# Table of point defects in crystals that contain oxygen with change in volume per atom and distance to the site's neighbours

We tabulate the change in volume per atom and distance to the site's neighbours for 13 point defects in crystals that contain oxygen. Every entry was calculated. The method is CHGNet 0.3.0, and the program is the chgnet package.

```
crystal     crystal structure                      defect  change in volume (%)  mean distance to neighbours (Å)
Al2Ga2GeO8               C2/m  Cl-doped, cell of 26 atoms                 8.834                            2.199
AlBO3                    R-3c                     4.17% P                 4.153                            1.661
ScAlO3                    R3c                    12.5% Zr                 3.325                            2.100
TiZnO3                    R-3  Sb-doped, cell of 40 atoms                 1.562                            2.031
MgO                 rock salt                     3.7% Nb                 1.426                            2.250
Sr3SiO                   Imma  Sn-doped, cell of 40 atoms                 0.983                            3.673
LaYAl2O6                  R32  Sr-doped, cell of 40 atoms                 0.692                            2.490
Bi2SeO2                I4/mmm                    5.56% Pb                 0.521                            2.494
HfO2                   Pca2_1                     6.25% N                 0.448                            2.145
FeBO3                    R-3c  Mg-doped, cell of 40 atoms                 0.247                            2.122
BaTiO3                   Amm2  Ni-doped, cell of 40 atoms                -0.249                            2.137
ScInO3                    R-3                      25% Sn                -0.281                            2.137
Ba2TiPbO6                P4mm  Al-doped, cell of 40 atoms                -0.772                            1.891
```

The distance to the site's neighbours ranges from 1.661 Å to 3.673 Å. The low end is AlBO3 with 4.17% P. The high end is Sn-doped Sr3SiO. The change in volume per atom does not follow the distance to the site's neighbours in any clear way here.